# Results for crystals of the CsCl type: mean nearest-neighbour distance and Fermi velocity

For 10 crystals of the CsCl type, the table gives the mean nearest-neighbour distance and Fermi velocity. The values come from calculations with r2SCAN, carried out in GPAW 26.7.0. No calculation enters the mean atomic mass. It is derived from the formula of each crystal.

| crystal | mean atomic mass (u) | mean nearest-neighbour distance (Å) | mean Fermi velocity (×10⁵ m/s) |
|---|---|---|---|
| SnTe | 123 | 3.36 | 7.62 |
| GeSb | 97 | 3.08 | 14.80 |
| LuPd | 141 | 2.96 | 8.53 |
| MgZn | 45 | 2.83 | 13.21 |
| AuW | 190 | 2.79 | 3.83 |
| ZnPd | 86 | 2.63 | 7.01 |
| CoPd | 83 | 2.61 | 3.96 |
| ZnRh | 84 | 2.60 | 5.88 |
| CdO | 64 | 2.50 | 1.52 |
| BePd | 58 | 2.44 | 6.27 |

Where the mean nearest-neighbour distance is larger, the Fermi velocity is usually higher too. AuW and BePd form an exception. The mean nearest-neighbour distance of AuW (2.79 Å) is larger than that of BePd (2.44 Å). Even so, the Fermi velocity of AuW (3.83 ×10⁵ m/s) is lower than that of BePd (6.27 ×10⁵ m/s). Of all crystals in the table, SnTe has the largest mean nearest-neighbour distance, at 3.36 Å. The smallest mean nearest-neighbour distance belongs to BePd, at 2.44 Å.